### Crystals of space group P-42m that contain selenium: calculated mean nearest-neighbour distance, density and lattice parameter c

The following table gives calculated values of mean nearest-neighbour distance, density and lattice parameter c for 6 crystals of space group P-42m that contain selenium. The calculations were carried out in Quantum ESPRESSO at the PBE level.

| crystal | mean nearest-neighbour distance (Å) | density (g/cm³) | c (Å) |
|---|---|---|---|
| Y4P2SeS2 | 2.7049 | 3.411 | 6.462 |
| Y4P2Se2S | 2.7298 | 3.584 | 6.545 |
| MgZn2CdSe4 | 2.5312 | 4.687 | 5.966 |
| Zn2CdHgSe4 | 2.5473 | 5.905 | 6.044 |
| Zr3HfSe8 | 2.6867 | 6.217 | 6.637 |
| Cu2AuAsSe4 | 2.4531 | 6.287 | 5.676 |

On the whole, the density is lower where the mean nearest-neighbour distance is larger, even if not every pair of crystals follows this pattern. One pair that departs from this trend is Zr3HfSe8 and MgZn2CdSe4. Although the mean nearest-neighbour distance of Zr3HfSe8 is larger (2.6867 Å compared with 2.5312 Å), its density of 6.217 g/cm³ is higher than the 4.687 g/cm³ found for MgZn2CdSe4. Of all the crystals listed, Cu2AuAsSe4 shows the highest density (6.287 g/cm³) and Y4P2SeS2 the lowest (3.411 g/cm³).